The table below lists the formation energy and density of 11 crystals that contain chromium, all calculated with MACE-MPA-0 in MACE 0.3.16.

| crystal | structure | formation energy (eV/atom) | density (g/cm³) |
|---|---|---|---|
| CrFe3NiPt | Pm | 0.03 | 10.5 |
| Cr2MoGe6 | C222 | 0.01 | 7.8 |
| CrW2 | P-3m1 | 0.43 | 15.4 |
| LiCr4AlS8 | F-43m | -0.86 | 3.3 |
| ZrTiCrN3 | P3m1 | -1.29 | 6.5 |
| MgCr4CdSe8 | F-43m | -0.65 | 5.1 |
| Nb2CrFe | P4/mmm | -0.02 | 8.3 |
| Cr2Cl5 | C2/c | -1.03 | 2.8 |
| CrMoB4 | Immm | -0.31 | 6.3 |
| Cr3Te4 | C2/m | -0.21 | 6.3 |
| Ti3CrW2N6 | P-6 | -0.81 | 8.8 |

- Crystals with a higher formation energy mostly had a higher density as well.
- One case ran the other way: MgCr4CdSe8, with the higher formation energy (-0.65 eV/atom against -1.29 eV/atom for ZrTiCrN3), had a density of 5.1 g/cm³, lower than the 6.5 g/cm³ of ZrTiCrN3.
- The highest density in the table was found for CrW2, at 15.4 g/cm³. The lowest density was that of Cr2Cl5, at 2.8 g/cm³.